Calculated values of maximum shift of a host atom and defect formation energy for point defects in crystals that contain magnesium

The table collects the calculated maximum shift of a host atom and defect formation energy of 16 point defects in crystals that contain magnesium, obtained with PET-OMat-S as implemented in UPET.

| crystal | crystal structure | defect | max. shift of a host atom (Å) | defect formation energy (eV) |
|---|---|---|---|---|
| MgNi3C | Pm-3m | C vacancy, cell of 34 atoms | 0.10 | −0.24 |
| MgCu4Sn | F-43m | H interstitial, cell of 25 atoms | 0.16 | 0.56 |
| MgAuSb | I-4m2 | Au vacancy, −2% biaxial strain in the (001) plane, cell of 23 atoms | 0.14 | 0.78 |
| Mg4InSb | R-3m | Mg-on-In antisite, cell of 24 atoms | 0.03 | 1.19 |
| Mg4P2Se | P4/mmm | P-on-Se antisite, cell of 28 atoms | 0.11 | 1.50 |
| MgCl2 | P4_2/mnm | Cl vacancy, −1% biaxial strain in the (001) plane, cell of 23 atoms | 0.15 | 1.64 |
| MgZnSn2O6 | R3 | Sn-on-Zn antisite, cell of 40 atoms | 0.24 | 1.65 |
| MgCd3Te4 | P3m1 | Te vacancy (site 2 of 4), cell of 31 atoms | 1.37 | 2.37 |
| MgZnO2 | P3m1 | Mg interstitial, +2% biaxial strain in the (0001) plane, cell of 37 atoms | 1.20 | 2.55 |
| Mg2AsH | P4/mmm | As vacancy, cell of 31 atoms | 0.09 | 3.21 |
| Mg2SeS | R-3m | Mg interstitial, cell of 29 atoms | 0.92 | 3.94 |
| MgRh2O4 | spinel | Mg vacancy, cell of 27 atoms | 0.15 | 4.33 |
| SrMgSe2 | R-3m | Mg vacancy, −1.5% biaxial strain in the (0001) plane, cell of 27 atoms | 0.11 | 4.55 |
| MgCu2O4 | I4_1/a | Cu-on-Mg antisite, cell of 28 atoms | 0.12 | 4.90 |
| Mg4ZnS5 | C2/m | Mg vacancy (site 1 of 2), cell of 29 atoms | 0.11 | 4.98 |
| MgS | P6_3mc | Mg interstitial, cell of 65 atoms | 0.19 | 5.41 |

For the crystals considered here, defect formation energy and maximum shift of a host atom vary largely independently of each other.